**Results for crystals of space group P4/mmm that contain platinum: maximum zone-centre phonon frequency without LO shift and elastic constant C11**

In the table, calculated values of the maximum zone-centre phonon frequency without LO shift and elastic constant C11 are given for 11 crystals of space group P4/mmm that contain platinum. The calculations were performed with UPET at the PET-OMat-S level.

```
crystal    max. phonon at Γ, no LO shift (cm⁻¹)  C11 (GPa)
Mn2PdPt                                     231      122.1
MnCoPt6                                     197      269.0
LaGa5Pt                                     197      146.8
Zr2AgPt                                     184      136.0
TaMn6PtN2                                   602      265.9
Fe6CuPt                                     277      172.6
CoPt                                        206      347.7
Ni9PdPt2                                    259      274.8
MnFe2Pt9                                    197      268.2
CoNi2Pt3                                    234      349.1
Al6CuPt                                     297      141.6
```

No clear relation between the elastic constant C11 and the maximum zone-centre phonon frequency without LO shift is apparent in this table.